### Crystals with the antifluorite structure, calculated electronic permittivity and lattice parameter a

The table below holds electronic permittivity and lattice parameter a for 15 crystals with the antifluorite structure. All values were calculated with PBE using Quantum ESPRESSO 7.5.

```
crystal  electronic relative permittivity  a (Å)
Cs2Te                               3.526  8.997
Cs2S                                3.464  8.209
K2Te                                3.483  8.201
Rb2Se                               3.337  8.116
Rb2S                                3.187  7.802
K2Se                                3.304  7.718
K2S                                 3.098  7.435
Na2Te                               4.329  7.340
Na2Se                               3.928  6.858
Na2S                                3.495  6.564
Li2Te                               4.969  6.503
Li2Se                               4.335  6.000
Li2S                                3.874  5.705
Na2O                                3.257  5.607
Li2O                                2.913  4.627
```

Range of lattice parameter a: from 4.627 Å for Li2O to 8.997 Å for Cs2Te. The table gives no clear link between lattice parameter a and electronic permittivity.

Crystals that contain lithium: 4, mean lattice parameter a 5.709 Å. All others: mean 7.532 Å. Pair Na2S/Li2Te. Lattice parameter a: 6.564 Å/6.503 Å, nearly equal. Electronic permittivity: 3.495/4.969, clearly apart.